This table covers 14 crystals that contain fluorine. Their transverse speed of sound, Poisson's ratio, elastic constant C12 and shear modulus come from PET-OMat-S calculations run in UPET.

```
crystal,structure,transverse speed of sound (km/s),Poisson's ratio,C12 (GPa),shear modulus (GPa)
K3SeF,Pm-3m,2.35,0.23,8.41,14
RbCaF3,cubic perovskite,2.81,0.27,21.75,26
KNiF3,cubic perovskite,3.21,0.28,43.17,39
KCaF3,cubic perovskite,3.16,0.28,19.53,25
CsMnF3,cubic perovskite,2.46,0.28,40.29,29
SrClF,P4/nmm,2.45,0.29,26.78,23
RbKCu2F6,Fm-3m,2.69,0.31,52.11,32
Na2NiF6,Fm-3m,1.97,0.31,22.59,13
K2InCoF6,Fm-3m,2.44,0.33,31.17,22
BaCoF6,R-3m,1.97,0.33,37.06,17
K2CoAgF6,Fm-3m,1.92,0.37,32.02,14
Tl2SiF6,Fm-3m,0.95,0.38,16.12,5
Ag2F,CdI2 type,1.50,0.39,54.75,19
ZnCdF4,I4_1/a,1.64,0.41,65.81,14
```

- The transverse speed of sound and the shear modulus mostly rise together across the table.
- Compare Na2NiF6 with Ag2F: the transverse speed of sound is 1.97 km/s against 1.50 km/s, while the shear modulus is 13 GPa against 19 GPa, so Na2NiF6 has the lower shear modulus despite the higher transverse speed of sound.
- Likewise, the transverse speed of sound of KCaF3 is higher than that of CsMnF3, 3.16 km/s against 2.46 km/s, yet the shear modulus of KCaF3 is lower, 25 GPa against 29 GPa.
- With almost equal transverse speeds of sound of 3.21 km/s and 3.16 km/s, the crystals KNiF3 and KCaF3 still differ in shear modulus, at 39 GPa and 25 GPa.